## Calculated substitution energy, change in volume per atom and distance to the site's neighbours of boron-doped crystals

Calculations with r2SCAN, carried out in VASP, provide the substitution energy, change in volume per atom and distance to the site's neighbours of the 8 boron-doped crystals listed below.

```
crystal     crystal structure                     defect  substitution energy (eV)  change in volume (%)  mean distance to neighbours (Å)
AlN                 rock salt  B-doped, cell of 32 atoms                       3.6                  0.54                            1.916
Hf4CN2                  I-4m2  B-doped, cell of 35 atoms                       2.7                  1.19                            2.314
SiC                        Cm  B-doped, cell of 32 atoms                       1.9                 -2.22                            1.737
Zr3TiC4                 Pm-3m  B-doped, cell of 32 atoms                       1.6                  0.67                            2.355
Hf2TlC               P6_3/mmc  B-doped, cell of 32 atoms                       1.1                  0.94                            2.303
ZrNb3Si2C6               P3m1  B-doped, cell of 36 atoms                       1.0                  1.18                            2.047
ZrTiCN                   P4mm  B-doped, cell of 32 atoms                       0.9                  0.66                            2.241
Hf2Ti2CN3              P4/mmm  B-doped, cell of 32 atoms                       0.7                  0.60                            2.228
```

The largest distance to the site's neighbours in the table belongs to B-doped Zr3TiC4 (2.355 Å). The smallest belongs to B-doped SiC (1.737 Å). The data indicate that distance to the site's neighbours and change in volume per atom tend to increase together. A larger distance to the site's neighbours is mostly accompanied by a larger change in volume per atom. This does not hold for B-doped Zr3TiC4 and B-doped ZrNb3Si2C6. The distance to the site's neighbours is 2.355 Å for B-doped Zr3TiC4 and 2.047 Å for B-doped ZrNb3Si2C6, whereas the change in volume per atom is 0.67 % for B-doped Zr3TiC4 and 1.18 % for B-doped ZrNb3Si2C6, so that the change in volume per atom of B-doped Zr3TiC4 is smaller. For the 3 crystals in the table that contain hafnium, the mean distance to the site's neighbours amounts to 2.282 Å. The remaining crystals average 2.059 Å.

Only neutral defects are considered here. Atoms added or removed are exchanged with the pure elements.